### Electron affinity, minimum direct gap and ionisation energy of films with (110) faces

We report here the electron affinity, minimum direct gap and ionisation energy of 7 films with (110) faces, as calculated at the PBEsol level in GPAW with local orbitals. Prior to these calculations, all structures were relaxed with PBE.

```
crystal         crystal structure                     film  electron affinity (eV)  minimum direct gap (eV)  ionisation energy (eV)
Ga5Sb3P2(110)                   –   11 Å, P at the surface                    4.57                      0.3                    4.72
Ga5Sb3As2(110)                  –  11 Å, As at the surface                    4.21                      0.5                    4.59
GaSb(110)                       –  11 Å, Sb at the surface                    4.00                      0.7                    4.43
Ga5Bi2Sb3(110)                  –  11 Å, Bi at the surface                    3.71                      0.5                    4.03
ZnTe(110)             zinc blende                   13.1 Å                    3.69                      1.5                    5.22
Si(110)                      Ia-3          7.1 Å, H-capped                    3.46                      1.2                    4.61
SiC(110)              zinc blende         13.9 Å, H-capped                    3.37                      1.7                    4.97
```

A larger minimum direct gap is, on the whole, accompanied by a smaller electron affinity. This tendency is not without exceptions. GaSb(110) has a larger minimum direct gap than Ga5Bi2Sb3(110) (0.7 eV against 0.5 eV), yet its electron affinity is larger (4.00 eV against 3.71 eV). The largest minimum direct gap in the table is that of SiC(110) (1.7 eV), and the smallest is that of Ga5Sb3P2(110) (0.3 eV).